## Crystals that contain oxygen compared by mean nearest-neighbour distance, density and band gap

For 10 crystals that contain oxygen, the mean nearest-neighbour distance, density and band gap were calculated with PBEsol in SIESTA 5.4.2. The results are listed in the table below.

```
crystal	structure	mean nearest-neighbour distance (Å)	density (g/cm³)	band gap (eV)
Sc2SiGeO7	Cm	1.76	3.8	4.49
Li2O	Pn-3m	1.80	1.4	2.61
LiGaO2	Cmmm	1.89	4.0	2.66
ZnO	R3m	1.96	5.8	0.89
MgO	P4_2/mnm	1.97	2.6	3.19
TaNb2VO8	Cmmm	1.98	6.7	0.00
Li3Fe3PdO8	R-3m	2.04	4.8	0.00
Ba2ZnReO6	Fm-3m	2.13	7.9	0.00
Sr2ZrTaO6	P4/mmm	2.19	6.7	0.00
BaSrNb2O6	P4/mmm	2.19	6.3	0.00
```

Sorted by band gap, the crystals fall roughly into the reverse order by mean nearest-neighbour distance. A larger band gap usually comes with a smaller mean nearest-neighbour distance. Compare MgO (band gap 3.19 eV, mean nearest-neighbour distance 1.97 Å) with Li2O (band gap 2.61 eV, mean nearest-neighbour distance 1.80 Å). The band gap is larger for MgO, but the mean nearest-neighbour distance is larger, contrary to the tendency.

A calculated result does not establish that a crystal can be made, and some of the crystals considered here exist only on paper.